Calculations with LDA in GPAW give the band gaps listed below for 13 crystals of space group I-4. The structures entering these calculations were taken from an earlier relaxation with PBEsol. The column of mean atomic mass requires no calculation, as it is determined by the formula.

| crystal | mean atomic mass (u) | band gap (eV) |
|---|---|---|
| MnGaInTe4 | 107.13 | 0.0 |
| In2HgS4 | 79.78 | 0.9 |
| Li2AlGaTe4 | 77.62 | 1.7 |
| ZnAl2Se4 | 62.18 | 2.1 |
| KLi3H8N4 | 7.75 | 2.1 |
| Ga2HgS4 | 66.90 | 1.6 |
| BeTeO4 | 33.43 | 2.7 |
| Li3AgH8N4 | 12.05 | 1.7 |
| CaGaInTe4 | 105.00 | 0.6 |
| BeSeO4 | 25.33 | 4.0 |
| BaCaW2O8 | 56.09 | 4.2 |
| Al2CdS4 | 42.09 | 2.7 |
| BeSO4 | 17.51 | 6.8 |

The largest band gap in the table belongs to BeSO4, at 6.8 eV, and the smallest to MnGaInTe4, at 0.0 eV. Crystals with a larger band gap tend to have a lower mean atomic mass.

An exception is found in BaCaW2O8 and Li3AgH8N4: although the band gap of BaCaW2O8 is larger (4.2 eV against 1.7 eV), its mean atomic mass is higher than that of Li3AgH8N4 (56.09 u against 12.05 u). Similarly, BeSeO4 and KLi3H8N4 do not conform. The band gap of BeSeO4, 4.0 eV, is larger than the 2.1 eV of KLi3H8N4. Even so, the mean atomic mass of BeSeO4 (25.33 u) is higher than that of KLi3H8N4 (7.75 u). The series BeSO4 6.8 eV, BeSeO4 4.0 eV, BeTeO4 2.7 eV exchanges one element for the next heavier member of its group. At each step, the band gap becomes smaller.